Entries: 21 films that contain cadmium. Columns: surface energy and mean nearest-neighbour distance, as calculated with Stillinger-Weber in LAMMPS.

```
crystal            crystal structure    film  surface energy (J/m²)  mean nearest-neighbour distance (Å)
Zn4CdS5(11-20)                   R3m   7.7 Å                    1.1                               2.3533
CdZnS2(11-20)                    R3m   8.0 Å                    1.0                               2.3860
ZnCdHgS3(11-20)                 P3m1   8.2 Å                    0.9                               2.4312
ZnCdSeS(11-20)                   R3m  12.0 Å                    0.8                               2.4435
Zn4CdSe5(100)                  I-4m2   8.1 Å                    0.9                               2.4696
ZnCd4Se2S3(100)                 Imm2   8.2 Å                    0.9                               2.4813
Zn2CdSe3(010)                   Imm2   6.2 Å                    0.9                               2.4847
ZnCdSe2(11-20)                  P3m1   8.4 Å                    0.8                               2.4933
Zn3CdHg2Se6(010)                  Cm  12.7 Å                    0.7                               2.4972
CdS(11-20)                  wurtzite   8.4 Å                    0.9                               2.5261
Cd4HgS5(11-20)                   R3m   8.4 Å                    0.9                               2.5276
CdHgS2(11-20)                    R3m  10.5 Å                    0.8                               2.5293
Cd3SeS2(11-20)                  P3m1   8.5 Å                    0.9                               2.5404
Cd5Se2S3(010)                     Cm   8.4 Å                    0.9                               2.5442
ZnCdTeSe(11-20)                  R3m   8.8 Å                    0.7                               2.5468
Cd3Se2S(010)                  Cmc2_1  11.0 Å                    0.7                               2.5604
Cd4TeSeS2(010)                    Cm  10.7 Å                    0.7                               2.5784
Cd3TeSeS(010)                     Cm   8.7 Å                    0.7                               2.5964
CdSe(110)                zinc blende  11.0 Å                    0.8                               2.6197
Cd2HgTe2Se(11-20)               P3m1   9.0 Å                    0.6                               2.7104
CdTe(110)                zinc blende   9.4 Å                    0.6                               2.8170
```

The mean nearest-neighbour distance is largest for CdTe(110) and smallest for Zn4CdS5(11-20), at 2.8170 Å and 2.3533 Å. As a rule, though not without exceptions, a crystal with a higher surface energy has a smaller mean nearest-neighbour distance. The comparison between CdS(11-20) and ZnCdSeS(11-20) breaks the pattern. The surface energy is 0.9 J/m² for CdS(11-20) and 0.8 J/m² for ZnCdSeS(11-20), but the mean nearest-neighbour distance of CdS(11-20), 2.5261 Å, is larger than the 2.4435 Å found for ZnCdSeS(11-20). A further exception: Cd5Se2S3(010) has the higher surface energy (0.9 J/m² against 0.8 J/m²), yet its mean nearest-neighbour distance is larger than that of ZnCdSe2(11-20) (2.5442 Å against 2.4933 Å).